Density, lattice parameter b and formation energy of crystals of space group Fmmm that contain boron

This table reports the density, lattice parameter b and formation energy of 10 crystals of space group Fmmm that contain boron, calculated with PET-OMat-S using UPET 0.3.1.

| crystal | density (g/cm³) | b (Å) | formation energy (eV/atom) |
|---|---|---|---|
| MgAl3B8 | 3.04 | 10.4662 | -0.07 |
| Ca2LiMg2B3N6 | 2.60 | 9.1231 | -1.02 |
| NbMnB | 7.59 | 7.4715 | -0.18 |
| NbFeB | 7.68 | 7.3590 | -0.09 |
| TiMnB | 6.09 | 7.2554 | -0.46 |
| CrFeB | 7.25 | 7.0723 | -0.32 |
| FeNiB | 7.89 | 7.0323 | -0.26 |
| FeCoB | 7.88 | 7.0323 | -0.28 |
| CoNiB | 8.22 | 7.0134 | -0.26 |
| MnCoB | 7.80 | 7.0074 | -0.33 |

Of all entries, MnCoB has the smallest lattice parameter b at 7.0074 Å, whereas MgAl3B8 reaches 10.4662 Å, the largest lattice parameter b listed. Moving to entries with a larger lattice parameter b, one usually finds that the density is lower. An exception is NbMnB: its lattice parameter b (7.4715 Å) is larger than that of TiMnB (7.2554 Å), yet its density, 7.59 g/cm³, is higher than that of TiMnB (6.09 g/cm³).